## Density of states near the Fermi level and maximum shift of a host atom of point defects in crystals that contain tungsten

Listed below are 8 point defects in crystals that contain tungsten together with their density of states near the Fermi level and maximum shift of a host atom, each obtained from a PBEsol calculation in the unnamed plane-wave code.

```
crystal    crystal structure                                                     defect  DOS within 0.4 eV of the Fermi level (states/eV per atom)  max. shift of a host atom (Å)
Cr2WP3                 P-6m2                         W-on-Cr antisite, cell of 24 atoms                                                      0.525                          0.072
Ti7WC4                   R3m         C vacancy (next to 5 Ti and 1 W), cell of 23 atoms                                                      0.710                          0.106
WMo8                  I4/mmm          W-on-Mo antisite (next to 8 Mo), cell of 27 atoms                                                      0.625                          0.002
Nb2WSi3C6               P3m1                         Nb-on-W antisite, cell of 48 atoms                                                      0.261                          0.076
W2MoSi6                 C2/m  Si vacancy (next to 3 Mo, 5 Si and 2 W), cell of 26 atoms                                                      0.353                          0.111
NbWMo                   P3m1                               Mo vacancy, cell of 26 atoms                                                      0.653                          0.156
WMo7N8                  Pmm2                 Mo vacancy (site 1 of 5), cell of 31 atoms                                                      0.369                          0.169
WSiC2                    R3m                               Si vacancy, cell of 27 atoms                                                      0.378                          0.309
```

The highest density of states near the Fermi level in the table belongs to the C vacancy in Ti7WC4 (0.710 states/eV per atom). The lowest density of states near the Fermi level belongs to the Nb-on-W antisite in Nb2WSi3C6 (0.261 states/eV per atom). There is no evident trend linking the density of states near the Fermi level to the maximum shift of a host atom across these entries. Averaged over the 3 crystals that contain silicon, the density of states near the Fermi level is 0.331 states/eV per atom. For the remaining crystals the average is 0.576 states/eV per atom.